This table collects calculated Poisson's ratios for 9 crystals with the cubic perovskite structure that contain fluorine, obtained with PBE as implemented in VASP. Mean atomic masses were obtained from the formulas, not from the calculations.

```json
[
  {"crystal": "CsPbF3", "Poisson's ratio": 0.3156, "mean atomic mass (u)": 79},
  {"crystal": "KCoF3", "Poisson's ratio": 0.3402, "mean atomic mass (u)": 31},
  {"crystal": "KMnF3", "Poisson's ratio": 0.3142, "mean atomic mass (u)": 30},
  {"crystal": "KCdF3", "Poisson's ratio": 0.3339, "mean atomic mass (u)": 42},
  {"crystal": "RbMnF3", "Poisson's ratio": 0.3024, "mean atomic mass (u)": 39},
  {"crystal": "KPdF3", "Poisson's ratio": 0.3695, "mean atomic mass (u)": 41},
  {"crystal": "MnTlF3", "Poisson's ratio": 0.3374, "mean atomic mass (u)": 63},
  {"crystal": "CsMnF3", "Poisson's ratio": 0.2992, "mean atomic mass (u)": 49},
  {"crystal": "RbHgF3", "Poisson's ratio": 0.3677, "mean atomic mass (u)": 69}
]
```

In this set of crystals, the Poisson's ratio does not follow the mean atomic mass in any clear way. For Poisson's ratio, the extremes are KPdF3 with 0.3695 and CsMnF3 with 0.2992. The Poisson's ratio falls steadily along KMnF3 0.3142, RbMnF3 0.3024, CsMnF3 0.2992, where a single element is replaced by the next one down its group.